Results for point defects in crystals that contain silicon: distance to the site's neighbours and substitution energy

The table lists the calculated distance to the site's neighbours and substitution energy of 15 point defects in crystals that contain silicon. All values were obtained with r2SCAN in the unnamed plane-wave code.

```
crystal     crystal structure                      defect  mean distance to neighbours (Å)  substitution energy (eV)
VSiC2                    P3m1   P-doped, cell of 48 atoms                             1.83                     0.697
TaSi4C5                  P3m1  Ga-doped, cell of 40 atoms                             2.03                    −0.305
Si3Ge3SnC                Pmm2   N-doped, cell of 32 atoms                             2.15                    −1.519
SiC               zinc blende  Cd-doped, cell of 54 atoms                             2.16                     5.987
CoSi2                fluorite  Re-doped, cell of 24 atoms                             2.30                     0.671
NiSi2                fluorite   W-doped, cell of 48 atoms                             2.44                     1.948
Si                    diamond  Mo-doped, cell of 54 atoms                             2.45                     2.862
Ni3Si              Cu3Au type  Cu-doped, cell of 32 atoms                             2.47                     0.402
BaPtSi3                  I4mm  Pd-doped, cell of 25 atoms                             2.52                     0.722
Ti3PtSi4                   Pm  Mo-doped, cell of 32 atoms                             2.60                     1.014
Si5Ge6Pb                 P3m1  As-doped, cell of 36 atoms                             2.60                    −0.109
WSi2                   I4/mmm  Zn-doped, cell of 48 atoms                             2.63                     0.928
ThLaPt4Si4               Cmmm  Ga-doped, cell of 30 atoms                             2.65                     0.110
TiSi2                    Cmcm  Nb-doped, cell of 30 atoms                             2.69                     0.386
Sc5Si3               P6_3/mcm  Ti-doped, cell of 48 atoms                             2.78                     0.329
```

The distance to the site's neighbours is largest for Ti-doped Sc5Si3 (2.78 Å) and smallest for P-doped VSiC2 (1.83 Å). For the crystals in the table, the distance to the site's neighbours gives no clear indication of the substitution energy.

N-doped Si3Ge3SnC and Cd-doped SiC have nearly the same distance to the site's neighbours (2.15 Å and 2.16 Å), but their substitution energies differ clearly (−1.519 eV and 5.987 eV). The 4 crystals that contain carbon have a mean distance to the site's neighbours of 2.04 Å, whereas the mean for the remaining crystals is 2.56 Å.